### Computed mean nearest-neighbour distance and work function, films with (110) faces that contain tantalum

The table below lists the mean nearest-neighbour distance and work function of 8 films with (110) faces that contain tantalum, which we calculate with PBEsol in GPAW 26.7.0.

```
crystal           crystal structure                     film  mean nearest-neighbour distance (Å)  work function (eV)
TaNbC2(110)                  P4/mmm                    4.4 Å                                 2.13               3.436
Ta5Nb3W2C10(110)                  –   11 Å, W at the surface                                 2.15               3.988
TaC(110)                  rock salt                    4.7 Å                                 2.17               4.257
TaNbP2(110)                    Pmm2                    5.9 Å                                 2.45               3.959
TiTaSi2Ge2(110)                F222                    6.3 Å                                 2.46               4.657
Ta2Fe(110)                        –  14 Å, Fe at the surface                                 2.60               4.150
Ta2NbIr(110)                Heusler                    9.0 Å                                 2.69               4.698
Ta(110)                         bcc                   13.9 Å                                 2.79               4.852
```

At the top of the range for work function stands Ta(110) with 4.852 eV. At the bottom stands TaNbC2(110) with 3.436 eV. As a rule, where the work function is larger, the mean nearest-neighbour distance is larger too. The tendency does not hold for Ta5Nb3W2C10(110) and TaNbP2(110). With 3.988 eV against 3.959 eV, Ta5Nb3W2C10(110) has the larger work function, yet its mean nearest-neighbour distance (2.15 Å) is smaller than that of TaNbP2(110) (2.45 Å). Averaging the work function gives 3.894 eV over the 3 crystals that contain carbon and 4.463 eV over the others.